We computed mean nearest-neighbour distance, density and c-axis Drude plasma energy with PBE in VASP for 11 crystals that contain carbon, and the table gives the results.

```
crystal   structure  mean nearest-neighbour distance (Å)  density (g/cm³)  c-axis Drude plasma energy (eV)
HfTaC2       P4/mmm                                 2.27            13.49                            6.803
Ta2NbCN2       P3m1                                 2.23            12.30                            1.389
Hf2NbC2N       P3m1                                 2.26            11.36                            3.663
Hf2TiC2N       I4mm                                 2.23            10.59                            4.965
TiWC            R3m                                 2.11            10.56                            3.233
HfNbC2         R-3m                                 2.27            10.35                            5.837
Zr2HfCN2       P3m1                                 2.29             9.02                            6.668
ZrNbCN          R3m                                 2.25             7.41                            4.998
NbCrCN          R3m                                 2.10             7.06                            3.129
TiMoC          P3m1                                 2.12             6.82                            2.195
ZrCrCN          R3m                                 2.17             6.50                            4.704
```

Of all entries, HfTaC2 has the highest c-axis Drude plasma energy, at 6.803 eV, and Ta2NbCN2 the lowest, at 1.389 eV. The c-axis Drude plasma energy and the mean nearest-neighbour distance tend to go up together: where the c-axis Drude plasma energy is higher, the mean nearest-neighbour distance is mostly larger as well. The tendency does not hold for TiWC and Ta2NbCN2. The c-axis Drude plasma energy is 3.233 eV for TiWC and 1.389 eV for Ta2NbCN2, while the mean nearest-neighbour distance is 2.11 Å and 2.23 Å respectively, so the mean nearest-neighbour distance of TiWC is smaller. Among the crystals that contain hafnium, 5 in number, the mean c-axis Drude plasma energy is 5.587 eV. For the other crystals it is 3.275 eV.